**Calculated band gaps: crystals that contain platinum**

In PySCF, we ran LDA calculations on 8 crystals that contain platinum. The table holds the resulting band gaps. Note the two steps: the structures were relaxed with r2SCAN+rVV10, and the properties were calculated afterwards with a different method. The mean atomic mass follows from the formula of each crystal, so it is not a calculated result.

| crystal | band gap (eV) | mean atomic mass (u) |
|---|---|---|
| PtO2 (CdI2 type) | 1.3 | 75.7 |
| HfPt2SnS8 (P2/m) | 0.7 | 78.7 |
| Pt3Te2Se2S2 (P3m1) | 0.0 | 118.1 |
| TaPt2MoSe8 (P-6m2) | 0.0 | 108.2 |
| HfPt2SnSe8 (P2/m) | 0.2 | 109.9 |
| HfPt2SnTe8 (P2/m) | 0.0 | 142.3 |
| PtSn3SeS7 (P3m1) | 0.5 | 71.2 |
| PtMoSe4 (P2/m) | 0.0 | 101.2 |

- As a tendency, a crystal with a larger band gap has a lower mean atomic mass.
- Not every pair fits. Take HfPt2SnSe8 (band gap 0.2 eV, mean atomic mass 109.9 u) and PtMoSe4 (band gap 0.0 eV, mean atomic mass 101.2 u): HfPt2SnSe8 has the larger band gap, yet its mean atomic mass is higher.
- Among the crystals in the table, 5 contain selenium. Their mean band gap is 0.1 eV, compared with 0.7 eV for all others.